### Results for films that contain platinum: work function, mean nearest-neighbour distance and surface energy

I calculated the work function, mean nearest-neighbour distance and surface energy of 8 films that contain platinum with PBEsol, using GPAW, and the values are collected below.

| crystal | crystal structure | film | work function (eV) | mean nearest-neighbour distance (Å) | surface energy (J/m²) |
|---|---|---|---|---|---|
| LiSc2Pt(110) | Heusler | 9.2 Å | 3.8 | 2.7321 | 1.38 |
| PtSn4(001) | Ccce | 9.6 Å | 4.4 | 2.6830 | 0.79 |
| TaAl2Pt(010) | Pmc2_1 | 17.0 Å | 4.1 | 2.6731 | 2.50 |
| PtRu2(001) | Immm | 16.3 Å | 4.4 | 2.6269 | 3.65 |
| Zn2PdPt(001) | Cmcm | 4.0 Å | 4.7 | 2.6147 | 1.69 |
| Al3NiCuPt(110) | P4mm | 6.3 Å | 4.7 | 2.5149 | 1.34 |
| Al4CuPt(11-20) | R-3m | 4.1 Å | 4.6 | 2.4587 | 1.48 |
| Pt3Se4S2(010) | C2/m | 16.7 Å | 5.2 | 2.4094 | 1.22 |

As a tendency, the crystals whose work function is larger have a smaller mean nearest-neighbour distance. Zn2PdPt(001) and Al4CuPt(11-20) go against this. Zn2PdPt(001) has the larger work function of the two (4.7 eV against 4.6 eV), but its mean nearest-neighbour distance of 2.6147 Å is larger than the 2.4587 Å of Al4CuPt(11-20). Of all entries, Pt3Se4S2(010) shows the largest work function, at 5.2 eV, while the smallest work function belongs to LiSc2Pt(110), at 3.8 eV.